## Results for crystals that contain indium: band gap, effective hole mass and effective electron mass

For 6 crystals that contain indium, we calculated band gap, effective hole mass and effective electron mass with PBE as implemented in SIESTA 5.4.2, and the results are collected below. The crystal structures had been relaxed beforehand, using LDA.

| crystal | band gap (eV) | hole mass (mₑ) | electron mass (mₑ) |
|---|---|---|---|
| YSc3InN5 (Cm) | 0.69 | 0.621 | 0.4 |
| AlIn4As2P3 (R3m) | 0.76 | 0.143 | 0.1 |
| YScInN3 (C2/m) | 0.96 | 0.394 | 0.3 |
| ScInCdO4 (R3m) | 1.42 | 2.083 | 0.3 |
| ScAlInN3 (P3m1) | 1.68 | 0.700 | 0.5 |
| ScAl2InN4 (P3m1) | 1.77 | 0.833 | 0.3 |

Of all entries, ScInCdO4 has the largest effective hole mass, at 2.083 mₑ, and AlIn4As2P3 the smallest, at 0.143 mₑ. On the whole, the band gap follows the effective hole mass: a crystal with a larger effective hole mass usually has a larger band gap. Look at YSc3InN5 and AlIn4As2P3 to see that the rule is not strict: YSc3InN5 has a larger effective hole mass (0.621 mₑ against 0.143 mₑ), but a smaller band gap (0.69 eV against 0.76 eV).